We consider 9 crystals of space group P-43m that contain lead. Their band gap, formation energy and lattice parameter a were calculated at the r2SCAN level with the unnamed code and are listed in the table. The mean atomic mass in the table is not a result of the calculations but follows directly from the formula.

```
crystal      band gap (eV)  formation energy (eV/atom)  mean atomic mass (u)   a (Å)
HgPb3Se4              0.00                     -0.3593                 142.3  6.6804
Hg3PbSe4              0.46                     -0.2711                 140.6  6.3491
HgPb3S4               0.25                     -0.3604                 118.8  6.4293
SiGe4Pb3              0.00                      0.2241                 117.5  6.1346
GePb4C3               0.00                      1.2261                 117.2  5.5829
Hg3PbS4               0.76                     -0.2603                 117.2  6.0888
Zn3PbTe4              0.21                     -0.3936                 114.2  6.4174
Ca4MgGe4Pb3           0.00                     -0.3356                  91.4  7.0420
Ca4Mg3Ge4Pb           0.00                     -0.4888                  60.9  6.8514
```

The formation energy and the lattice parameter a broadly move in opposite directions: a higher formation energy usually goes with a smaller lattice parameter a. Compared with Zn3PbTe4, Ca4MgGe4Pb3 has a higher formation energy (-0.3356 eV/atom versus -0.3936 eV/atom) but a lattice parameter a that is larger (7.0420 Å versus 6.4174 Å), contrary to the general tendency. The largest lattice parameter a in the table belongs to Ca4MgGe4Pb3 (7.0420 Å), and the smallest to GePb4C3 (5.5829 Å).